**Films with (111) faces: surface energy, mean nearest-neighbour distance and work function**

The 9 films with (111) faces in the table come with their surface energy, mean nearest-neighbour distance and work function. These are PBEsol results from VASP.

| crystal | crystal structure | film | surface energy (J/m²) | mean nearest-neighbour distance (Å) | work function (eV) |
|---|---|---|---|---|---|
| Ta(111) | bcc | 13.3 Å | 3.013 | 2.7369 | 3.9 |
| Nb(111) | bcc | 3.8 Å | 2.712 | 2.5429 | 3.9 |
| ScIn3(111) | Cu3Au type | 7.7 Å | 0.779 | 3.0893 | 4.1 |
| HfAl3(111) | Cu3Au type | 21.1 Å | 1.150 | 2.8314 | 4.4 |
| Cd3Ni(111) | Cu3Au type | 7.1 Å | 0.736 | 2.7804 | 4.5 |
| Cu(111) | fcc | 16.5 Å | 1.578 | 2.5111 | 4.9 |
| CoSi2(111) | fluorite | 12.3 Å | 1.740 | 2.2808 | 5.1 |
| Fe3Ni(111) | Cu3Au type | 10.0 Å | 2.587 | 2.4562 | 5.1 |
| Co(111) | fcc | 4.0 Å | 2.413 | 2.3585 | 5.2 |

ScIn3(111) has the largest mean nearest-neighbour distance here (3.0893 Å). CoSi2(111) has the smallest (2.2808 Å). The mean nearest-neighbour distance and the work function tend to move in opposite directions. The tendency does not hold for HfAl3(111) compared with Nb(111). HfAl3(111) has the larger mean nearest-neighbour distance, 2.8314 Å against 2.5429 Å. Its work function of 4.4 eV is still larger than the 3.9 eV of Nb(111).